# Comparing maximum atomic spin moment and maximum shift of a host atom across silicon vacancies

To get a feel for how such data can be read, we start from a table of 15 silicon vacancies. Their maximum atomic spin moment and maximum shift of a host atom were calculated with PBEsol in VASP 6.6.1.

```
crystal,crystal structure,defect,max. spin moment of an atom (μB),max. shift of a host atom (Å)
Si9Ge,R3m,"Si vacancy (site 9 of 9), cell of 29 atoms",0.012,0.351
Ni3Si,P4/mmm,"Si vacancy, +2% biaxial strain in the (001) plane, cell of 31 atoms",0.024,0.077
SiC,zinc blende,"Si vacancy, cell of 31 atoms",0.212,0.162
SiSn3C4,P-43m,"Si vacancy, cell of 31 atoms",0.215,0.403
Hf2Si3C5,P3m1,"Si vacancy (site 3 of 3), cell of 29 atoms",0.234,0.410
Si3N4,I-43d,"Si vacancy, cell of 27 atoms",0.435,0.158
Si2GeN4,Cc,"Si vacancy (site 1 of 2), cell of 27 atoms",0.458,0.262
Ge2SiN4,Cc,"Si vacancy, cell of 27 atoms",0.476,0.238
TiSiO4,F-43m,"Si vacancy, cell of 23 atoms",0.703,0.058
ScInSi2O7,C2,"Si vacancy, cell of 32 atoms",0.730,1.302
Li2TiSiO5,P4/nmm,"Si vacancy, cell of 35 atoms",0.739,0.394
Si3SnO8,C2,"Si vacancy (site 1 of 2), cell of 23 atoms",0.755,0.585
Si3GeO8,P-4,"Si vacancy (site 1 of 2), cell of 23 atoms",0.770,0.547
Mn2FeSi,Heusler,"Si vacancy, cell of 31 atoms",1.942,0.090
CaMnSi,P4/nmm,"Si vacancy, cell of 23 atoms",2.526,0.067
```

Sorting the table by maximum atomic spin moment leaves the values of maximum shift of a host atom in no recognisable order, so the two appear unrelated in this set. Reading down the column, we find that the maximum atomic spin moment is largest for the Si vacancy in CaMnSi, at 2.526 μB, and smallest for the Si vacancy in Si9Ge, at 0.012 μB. The Si vacancy in ScInSi2O7 and the Si vacancy in Li2TiSiO5 are close in maximum atomic spin moment, at 0.730 μB and 0.739 μB, but they differ clearly in maximum shift of a host atom, which is 1.302 Å for the Si vacancy in ScInSi2O7 and 0.394 Å for the Si vacancy in Li2TiSiO5.